Calculations with PBE+U in VASP give the formation energy, volume per atom and maximum atomic spin moment of the 11 crystals that contain chromium collected in the table. The mean atomic mass follows from the formula of each crystal and is not among the calculated results.

| crystal | structure | formation energy (eV/atom) | volume per atom (Å³) | mean atomic mass (u) | max. spin moment of an atom (μB) |
|---|---|---|---|---|---|
| NaCr4F13 | I-4 | -2.84 | 11.53 | 26.55 | 2.9 |
| NaVCr3O8 | Cm | -2.20 | 11.21 | 27.53 | 2.9 |
| RbK3Cr2F12 | P-4m2 | -2.97 | 17.02 | 29.71 | 2.0 |
| SrMn4Cr3O12 | Im-3 | -2.11 | 10.68 | 32.77 | 3.9 |
| GdCr4Cu3O12 | Immm | -2.02 | 10.15 | 37.39 | 6.8 |
| Na2Cr3BiO8 | R-3m | -2.05 | 12.66 | 38.50 | 2.9 |
| CrSb6P2O16 | C2 | -2.04 | 14.16 | 44.02 | 2.9 |
| CrFe3Ag3O8 | C2/m | -1.35 | 13.36 | 44.74 | 4.2 |
| Sr4TaCrO8 | Cmmm | -3.20 | 14.36 | 50.82 | 2.9 |
| CsCrAgO3 | C2/c | -1.60 | 19.56 | 56.80 | 2.1 |
| CrHg2OF5 | P3_1 | -2.00 | 15.12 | 62.68 | 2.9 |

By and large, the maximum atomic spin moment falls as the volume per atom rises in this table, so that a larger volume per atom usually means a smaller maximum atomic spin moment. Compare CrFe3Ag3O8 with NaVCr3O8. The volume per atom of CrFe3Ag3O8 is 13.36 Å³, that of NaVCr3O8 11.21 Å³, and yet the maximum atomic spin moment of CrFe3Ag3O8 (4.2 μB) is larger than that of NaVCr3O8 (2.9 μB). Looking down the column for volume per atom, we find the largest value for CsCrAgO3 (19.56 Å³) and the smallest for GdCr4Cu3O12 (10.15 Å³). The mean volume per atom is 11.80 Å³ for the 3 crystals that contain sodium and 14.30 Å³ for the rest of the table.